# Band gap and mean nearest-neighbour distance of sheets that contain tellurium

Each row gives one of 10 sheets that contain tellurium. The columns hold the band gap and mean nearest-neighbour distance, as calculated with r2SCAN+rVV10 in VASP.

| crystal | form | band gap (eV) | mean nearest-neighbour distance (Å) |
|---|---|---|---|
| HfTaTe4 | single layer | 0.0 | 2.82 |
| InSbTeSe2 | single layer | 0.8 | 2.81 |
| WTe2 | 3 layers | 1.1 | 2.72 |
| WTeSe | single layer | 0.0 | 2.61 |
| PtTe | 2 layers | 0.0 | 2.60 |
| Mo2Te3S | single layer | 1.2 | 2.56 |
| WTeS | single layer | 1.4 | 2.53 |
| MoTeS | single layer | 1.1 | 2.52 |
| SiTe2 | single layer | 1.7 | 2.52 |
| W2TeS3 | single layer | 1.7 | 2.45 |

A larger band gap usually goes with a smaller mean nearest-neighbour distance here. This is a tendency, not a strict rule. InSbTeSe2 has a larger band gap than WTeSe, at 0.8 eV against 0.0 eV. Yet its mean nearest-neighbour distance is larger, at 2.81 Å against 2.61 Å. Split the table into the 4 crystals that contain sulfur and the rest. The mean band gap is 1.4 eV for the first group and 0.6 eV for the second.